All 13 crystals of space group R3m in the table were run through MACE 0.3.16 with MACE-MPA-0+D3(BJ) to obtain their maximum zone-centre phonon frequency without LO shift, elastic constant C13 and Young's modulus.

| crystal | max. phonon at Γ, no LO shift (cm⁻¹) | C13 (GPa) | Young's modulus (GPa) |
|---|---|---|---|
| YSc2Al2N5 | 709 | 95.6 | 331.27 |
| ZnSiO3 | 684 | 25.7 | 98.62 |
| YSc3InN5 | 605 | 95.8 | 307.03 |
| Mg2Zn5O7 | 588 | 88.4 | 114.16 |
| InAgPt3O8 | 559 | 80.7 | 84.05 |
| Zn3Be2Se2S3 | 550 | 43.7 | 90.69 |
| Al3Ga2As3P2 | 435 | 51.7 | 100.23 |
| Ga4InP5 | 376 | 47.2 | 98.53 |
| Al5SbAs4 | 375 | 53.7 | 86.17 |
| Al2Ga3As4P | 359 | 48.6 | 97.68 |
| AlGaIn3Sb5 | 300 | 28.5 | 51.56 |
| BaYbPI | 232 | 28.9 | 57.54 |
| Cd2PbI6 | 143 | 6.6 | 20.09 |

There is a general tendency for a higher Young's modulus to come with a higher maximum zone-centre phonon frequency without LO shift. Compared with InAgPt3O8, Ga4InP5 has a higher Young's modulus, 98.53 GPa against 84.05 GPa, and nevertheless a lower maximum zone-centre phonon frequency without LO shift, 376 cm⁻¹ against 559 cm⁻¹. With almost equal Young's modulus, 98.62 GPa for ZnSiO3 and 98.53 GPa for Ga4InP5, the two still end up far apart in maximum zone-centre phonon frequency without LO shift, at 684 cm⁻¹ and 376 cm⁻¹.